For 6 crystals of space group P4/mcc that contain oxygen, the band gaps were calculated with PBEsol in GPAW and collected in the table below. Unlike the other columns, the mean atomic mass was derived from the formula rather than calculated.

```
crystal	band gap (eV)	mean atomic mass (u)
Sr2RuSnO6	0.00	49.10
Sr2MgWO6	1.65	47.94
Sr2ZrTiO6	2.63	41.03
Sr2HfTiO6	2.69	49.76
Sr2HfSnO6	3.64	56.84
Sr2ZrHfO6	3.86	54.09
```

Sr2ZrHfO6 showed the largest band gap in the table (3.86 eV), while the smallest band gap, 0.00 eV, was found for Sr2RuSnO6. The crystals with the larger band gap generally also had the higher mean atomic mass. Compared with Sr2RuSnO6, Sr2ZrTiO6 had a larger band gap, 2.63 eV against 0.00 eV, but a lower mean atomic mass, 41.03 u against 49.10 u, contrary to the tendency. Taken separately, the 3 crystals that contain hafnium averaged 3.40 eV in band gap, while the others averaged 1.43 eV.